**Calculated elastic constant C11, elastic constant C12, mean nearest-neighbour distance and elastic constant C33 of crystals that contain sulfur**

This table covers 6 crystals that contain sulfur. For each of them it gives the elastic constant C11, elastic constant C12, mean nearest-neighbour distance and elastic constant C33. The values come from PBE calculations run in CP2K.

| crystal | C11 (GPa) | C12 (GPa) | mean nearest-neighbour distance (Å) | C33 (GPa) |
|---|---|---|---|---|
| SnPbSeS (R3m) | 81.07 | 24.65 | 2.97 | 54 |
| Ni3SnPbS2 (R-3m) | 96.23 | 51.50 | 2.38 | 78 |
| Pb3Se2S (P-3m1) | 85.61 | 25.73 | 3.07 | 74 |
| GeSnSeS (P4/mmm) | 94.14 | 54.95 | 2.88 | 143 |
| WS3 (P6/mmm) | 156.54 | 36.90 | 2.34 | 204 |
| Zn2SeS (P-4m2) | 110.47 | 28.76 | 2.40 | 88 |

The mean nearest-neighbour distance ranges from 2.34 Å for WS3 to 3.07 Å for Pb3Se2S. Crystals with a higher elastic constant C11 mostly have a smaller mean nearest-neighbour distance. Compare Pb3Se2S with SnPbSeS. Pb3Se2S has the higher elastic constant C11 of the two, 85.61 GPa against 81.07 GPa. Its mean nearest-neighbour distance is still larger, 3.07 Å against 2.97 Å. This pair is an exception.